This table collects calculated values of band gap, ionisation energy and electron affinity for 10 films that contain indium. The calculations used LDA as implemented in CP2K 2026.2. The crystal structures had been relaxed beforehand with a different method, PBEsol.

<table>
<tr><th>crystal</th><th>crystal structure</th><th>film</th><th>band gap (eV)</th><th>ionisation energy (eV)</th><th>electron affinity (eV)</th></tr>
<tr><td>AlGaInN3(100)</td><td>C2/m</td><td>22.5 Å</td><td>0.2</td><td>6.91</td><td>6.75</td></tr>
<tr><td>GaInN2(010)</td><td>Cm</td><td>15.1 Å</td><td>0.8</td><td>5.88</td><td>5.10</td></tr>
<tr><td>Ga4InAs5(11-20)</td><td>R3m</td><td>6.1 Å</td><td>0.2</td><td>5.06</td><td>4.83</td></tr>
<tr><td>GaInCu2O4(11-20)</td><td>P-3m1</td><td>7.8 Å</td><td>0.2</td><td>5.00</td><td>4.79</td></tr>
<tr><td>InCuO2(11-20)</td><td>P6_3/mmc</td><td>5.0 Å</td><td>0.3</td><td>5.00</td><td>4.74</td></tr>
<tr><td>AlIn2P2N(11-20)</td><td>P3m1</td><td>5.8 Å</td><td>0.6</td><td>5.34</td><td>4.72</td></tr>
<tr><td>ScInO3(100)</td><td>C2/m</td><td>11.5 Å</td><td>1.9</td><td>6.51</td><td>4.57</td></tr>
<tr><td>InCuSe2(110)</td><td>I-42d</td><td>4.1 Å</td><td>1.3</td><td>5.48</td><td>4.21</td></tr>
<tr><td>GaInSbAs(11-20)</td><td>P3m1</td><td>8.6 Å</td><td>1.0</td><td>4.98</td><td>4.03</td></tr>
<tr><td>InSb(11-20)</td><td>wurtzite</td><td>9.2 Å</td><td>1.0</td><td>4.93</td><td>3.93</td></tr>
</table>

- A mean band gap of 0.5 eV holds for the 5 crystals that contain gallium. The rest have a mean of 1.0 eV.
- The band gap mostly falls as the electron affinity rises.
- Compare ScInO3(100) with InSb(11-20). The electron affinity is 4.57 eV for ScInO3(100) and 3.93 eV for InSb(11-20). The band gap, however, is 1.9 eV for ScInO3(100) and 1.0 eV for InSb(11-20), so it is larger for ScInO3(100).